## Calculated bulk modulus and Poisson's ratio of crystals of space group C2 that contain phosphorus

The table below lists the bulk modulus and Poisson's ratio I have calculated so far for 15 crystals of space group C2 that contain phosphorus, using GFN1-xTB in tblite 0.8.0. Mean atomic masses follow from the formulas alone. They are not output of the calculations.

```
crystal       bulk modulus (GPa)  Poisson's ratio  mean atomic mass (u)
Al3GaIn6P10                70.50            0.319                    57
Ga3In2P5                   72.22            0.291                    59
Al2Ga2SbAsP2               67.56            0.303                    57
In5As2P3                   61.24            0.348                    82
AlGa2In2P5                 71.95            0.303                    55
In2AsP                     59.86            0.358                    84
B5As2P3                   158.16            0.173                    30
AlGa3In2P6                 71.98            0.293                    54
Al4GaInAs2P4               68.40            0.313                    47
In7As2P5                   62.99            0.350                    79
Al2Ga3InP6                 71.39            0.283                    47
Al2AsP                     69.16            0.293                    40
AlGa3In6P10                71.27            0.313                    62
Al5As2P3                   69.18            0.285                    38
Al2Ga4As3P3                59.14            0.264                    54
```

As far as I can see, the Poisson's ratio tends to follow the mean atomic mass: where the mean atomic mass is higher, the Poisson's ratio is usually higher too. The trend fails for Ga3In2P5 and Al4GaInAs2P4. Ga3In2P5 leads in mean atomic mass, 59 u to 47 u, and yet its Poisson's ratio of 0.291 is lower than the 0.313 of Al4GaInAs2P4. I split the table: the mean Poisson's ratio is 0.317 for the 10 crystals that contain indium and 0.264 for the remaining ones.